### Density of states near the Fermi level and work function across films that contain gold

Listed here are 9 films that contain gold together with their density of states near the Fermi level and work function, each obtained from a PBE+D3(BJ) calculation in CP2K. Atomic positions and cells were taken from a prior relaxation with PBEsol.

```json
[
  {"crystal": "AgAu(010)", "crystal structure": "Pmmn", "film": "10.1 Å", "DOS within 0.2 eV of the Fermi level (states/eV per atom)": 0.274, "work function (eV)": 4.6},
  {"crystal": "MgAu(110)", "crystal structure": "CsCl type", "film": "13.8 Å", "DOS within 0.2 eV of the Fermi level (states/eV per atom)": 0.290, "work function (eV)": 4.2},
  {"crystal": "Mg2CdAu(110)", "crystal structure": "Heusler", "film": "9.4 Å", "DOS within 0.2 eV of the Fermi level (states/eV per atom)": 0.310, "work function (eV)": 4.1},
  {"crystal": "Cu2AgAuSn2(100)", "crystal structure": "I4mm", "film": "8.2 Å", "DOS within 0.2 eV of the Fermi level (states/eV per atom)": 0.372, "work function (eV)": 4.4},
  {"crystal": "LiGaAu(110)", "crystal structure": "half-Heusler", "film": "14.9 Å", "DOS within 0.2 eV of the Fermi level (states/eV per atom)": 0.424, "work function (eV)": 3.3},
  {"crystal": "In2AuSb2(001)", "crystal structure": "P2/c", "film": "5.7 Å", "DOS within 0.2 eV of the Fermi level (states/eV per atom)": 0.444, "work function (eV)": 4.0},
  {"crystal": "CuAuSn2(010)", "crystal structure": "Imm2", "film": "10.5 Å", "DOS within 0.2 eV of the Fermi level (states/eV per atom)": 0.447, "work function (eV)": 4.5},
  {"crystal": "In4Au(001)", "crystal structure": "Ccce", "film": "12.8 Å", "DOS within 0.2 eV of the Fermi level (states/eV per atom)": 0.453, "work function (eV)": 3.9},
  {"crystal": "CuAu5Sn6(10-10)", "crystal structure": "P-3m1", "film": "11.2 Å", "DOS within 0.2 eV of the Fermi level (states/eV per atom)": 0.490, "work function (eV)": 4.4}
]
```

The largest work function in the set belongs to AgAu(010) (4.6 eV), and the smallest belongs to LiGaAu(110) (3.3 eV). Whatever the density of states near the Fermi level, the work function varies without any evident dependence on it in this set. Separating out the 3 crystals that contain tin gives a mean work function of 4.4 eV for that group and 4.0 eV for the remainder.